This table covers 12 films that contain niobium. It shows the mean nearest-neighbour distance and surface energy of each. The values were computed with PET-OMAD-S, using UPET 0.3.1.

| crystal | crystal structure | film | mean nearest-neighbour distance (Å) | surface energy (J/m²) |
|---|---|---|---|---|
| Ta3Nb(010) | Cmmm | 7.1 Å | 2.7725 | 2.405 |
| NbPt2(110) | Immm | 9.1 Å | 2.6577 | 2.105 |
| Nb2AsP(010) | Pc | 4.8 Å | 2.5188 | 1.906 |
| Nb2Se3(010) | P2_1/m | 5.2 Å | 2.5162 | 0.916 |
| TiNbCu4(110) | Amm2 | 3.8 Å | 2.4398 | 2.003 |
| HfNbN2(001) | Pmmn | 10.5 Å | 2.1813 | 2.006 |
| Ta5NbC6(100) | C2/m | 9.4 Å | 2.1572 | 3.475 |
| Zr2Ti2NbN5(010) | Immm | 6.6 Å | 2.1277 | 1.212 |
| Ti2NbN3(001) | I4/mmm | 19.4 Å | 2.0929 | 1.320 |
| NbMoN2(11-20) | P-6m2 | 7.2 Å | 2.0922 | 2.409 |
| Nb4CN(010) | P2_1/m | 7.8 Å | 2.0903 | 2.845 |
| MgTaNbO6(100) | P-42_1m | 4.7 Å | 1.8767 | 1.046 |

The surface energy ranges from 0.916 J/m² to 3.475 J/m². The low end is Nb2Se3(010). The high end is Ta5NbC6(100). In this table, the surface energy and the mean nearest-neighbour distance show no clear relation. Compare Ta3Nb(010) with NbMoN2(11-20). Their surface energies are close, 2.405 J/m² and 2.409 J/m². Their mean nearest-neighbour distances are not, 2.7725 Å and 2.0922 Å.